### Results for single layers: mean nearest-neighbour distance and density of states near the Fermi level

The table lists the mean nearest-neighbour distance and density of states near the Fermi level of 15 single layers, calculated with rev-vdW-DF2 in VASP 6.6.1.

| crystal | mean nearest-neighbour distance (Å) | DOS within 0.2 eV of the Fermi level (states/eV per atom) |
|---|---|---|
| Ta2PdS6 | 2.4103 | 0.158 |
| Hf3Te2Se2S2 | 2.6308 | 0.172 |
| TiS2 | 2.4393 | 0.211 |
| AlAgSb2Se5 | 2.7235 | 0.231 |
| MnOF | 1.8972 | 0.242 |
| Ga2TeSe2 | 2.6109 | 0.281 |
| Sc2GeTe2Se2 | 2.7203 | 0.282 |
| CoBi2Se4 | 2.7007 | 0.357 |
| GaSb | 2.7839 | 0.430 |
| GeSnPbTe4 | 2.9672 | 0.582 |
| Fe2SeS | 2.1930 | 0.611 |
| MnFeCl4 | 2.4794 | 0.662 |
| FeCoPBr | 2.2008 | 0.686 |
| FeBiSbTe4 | 2.9270 | 0.732 |
| NbSe2 | 2.6079 | 0.934 |

The extremes of density of states near the Fermi level are 0.934 states/eV per atom for NbSe2 and 0.158 states/eV per atom for Ta2PdS6. No clear relation between the density of states near the Fermi level and the mean nearest-neighbour distance is apparent in these data. The 4 crystals that contain iron have a mean density of states near the Fermi level of 0.673 states/eV per atom. The others average 0.353 states/eV per atom.